# Results for crystals that contain zinc: band gap and mean nearest-neighbour distance

For 15 crystals that contain zinc, the band gap and mean nearest-neighbour distance were calculated with LDA, using SIESTA 5.4.2. The values are collected below. Unlike the other columns, the mean atomic mass comes from the formula, not from the calculations.

| crystal | band gap (eV) | mean nearest-neighbour distance (Å) | mean atomic mass (u) |
|---|---|---|---|
| ZnHgTeSe (Pmm2) | 0.0 | 2.57 | 118.14 |
| ZnInSbTe (R3m) | 0.2 | 2.66 | 107.39 |
| Zn2Cd4Te3S3 (C2) | 0.7 | 2.49 | 88.28 |
| ZnInPTe (R3m) | 0.5 | 2.45 | 84.69 |
| ZnCd2HgS4 (Pc) | 0.8 | 2.41 | 77.38 |
| Mg2Zn3CdTe2Se4 (Cm) | 0.9 | 2.49 | 77.35 |
| ZnAlCd (P4mm) | 0.0 | 2.64 | 68.26 |
| MgZnBr4 (C2/m) | 3.5 | 2.61 | 68.22 |
| BaZnSO (Cmcm) | 2.0 | 2.25 | 62.69 |
| Zn2AlAgSe2S2 (Fmm2) | 1.6 | 2.34 | 60.96 |
| MnZn (CsCl type) | 0.0 | 2.50 | 60.16 |
| MgHf2ZnO6 (R3) | 4.7 | 2.01 | 54.27 |
| Sc2ZnSi (P4/mmm) | 0.0 | 2.80 | 45.84 |
| MgZn3S4 (Pm-3m) | 0.0 | 2.52 | 43.59 |
| ZnCdSiO4 (Imma) | 1.3 | 1.88 | 38.55 |

In most cases a crystal whose mean nearest-neighbour distance is larger than another's has a band gap that is smaller. One case against the tendency: MgZnBr4 has a mean nearest-neighbour distance of 2.61 Å and ZnInPTe one of 2.45 Å, but the band gap of MgZnBr4 (3.5 eV) is larger than that of ZnInPTe (0.5 eV). The mean nearest-neighbour distance is largest for Sc2ZnSi (2.80 Å) and smallest for ZnCdSiO4 (1.88 Å).